Density of states near the Fermi level and maximum shift of a host atom of point defects in crystals that contain carbon

Calculations with r2SCAN+D3(BJ) in the unnamed plane-wave code provide the density of states near the Fermi level and maximum shift of a host atom of 12 point defects in crystals that contain carbon, which are given in the table below.

```
crystal   crystal structure                                              defect  DOS within 0.4 eV of the Fermi level (states/eV per atom)  max. shift of a host atom (Å)
Nb3CN2                P-6m2  Nb vacancy (next to 3 C and 3 N), cell of 23 atoms                                                      0.311                           0.13
Ta2CN                  P3m1                         N vacancy, cell of 35 atoms                                                      0.383                           0.31
Nb6BC3                 Amm2           C vacancy (next to 1 B), cell of 29 atoms                                                      0.374                           0.07
Ti3CN2                P-3m1          Ti vacancy (next to 6 N), cell of 23 atoms                                                      0.231                           0.08
Si3Ge7C4                R3m                   Ge interstitial, cell of 43 atoms                                                      0.152                           2.03
WSiC2                  P3m1           W vacancy (site 2 of 3), cell of 47 atoms                                                      0.327                           0.16
Nb10Si6C              P-31m          Nb vacancy (site 3 of 3), cell of 33 atoms                                                      0.435                           0.12
Nb3AlC2            P6_3/mmc          Nb vacancy (3-fold site), cell of 47 atoms                                                      0.277                           0.10
ZrTa5C6               P-3m1          Ta vacancy (site 1 of 3), cell of 47 atoms                                                      0.246                           0.09
Hf3CN2               I4/mmm                    O interstitial, cell of 31 atoms                                                      0.195                           0.28
La2C3                 I-43d                    C interstitial, cell of 41 atoms                                                      0.476                           0.41
Nb5C2N3                  Cm                    C interstitial, cell of 31 atoms                                                      0.258                           0.16
```

Sorting the crystals by density of states near the Fermi level gives no recognizable order in the maximum shift of a host atom. The maximum shift of a host atom is largest for the Ge interstitial in Si3Ge7C4, at 2.03 Å, and smallest for the C vacancy in Nb6BC3, at 0.07 Å.